## Density and maximum atomic spin moment of crystals that contain palladium

The density and maximum atomic spin moment given here for 17 crystals that contain palladium are results of PBEsol calculations carried out with VASP.

```
crystal              density (g/cm³)  max. spin moment of an atom (μB)
FeCo3Ni3Pd2 (P31m)               9.9                              2.74
Co2Ni4PdPt (P2/m)               11.6                              1.79
Ni2PdPt2 (Cm)                   15.4                              0.74
Co3Pd (P4/mmm)                  10.2                              1.73
MnCo2Pd5 (Pm)                   10.8                              3.63
MnFe11Pd2Pt2 (Amm2)             10.6                              3.21
Co3Ag5PdSn3 (P3m1)              10.2                              1.67
Na4CuPdF8 (P-1)                  3.9                              0.69
Co6PdPt (P4/mmm)                11.7                              1.76
Co6Pd (P-3m1)                    9.9                              1.72
MnFe2Ni7Pd2 (Pmm2)               9.5                              3.34
Co3Ni2Pd (P3m1)                  9.9                              1.76
Mn5Co4Pd (P4/mmm)                8.7                              3.38
Mn2Fe3Pd7 (Fmmm)                10.3                              3.62
CoNiPd6 (P4/mmm)                11.5                              2.04
Co3PdPt2 (P4/mmm)               14.5                              1.85
CrPd3 (Cu3Au type)              10.9                              2.71
```

A maximum atomic spin moment of 3.63 μB is calculated for MnCo2Pd5, the largest value in the table. The smallest, 0.69 μB, belongs to Na4CuPdF8. No systematic connection between the density and the maximum atomic spin moment can be made out from the values listed. For the 5 crystals that contain manganese, the maximum atomic spin moment averages 3.44 μB. The remaining crystals average 1.77 μB.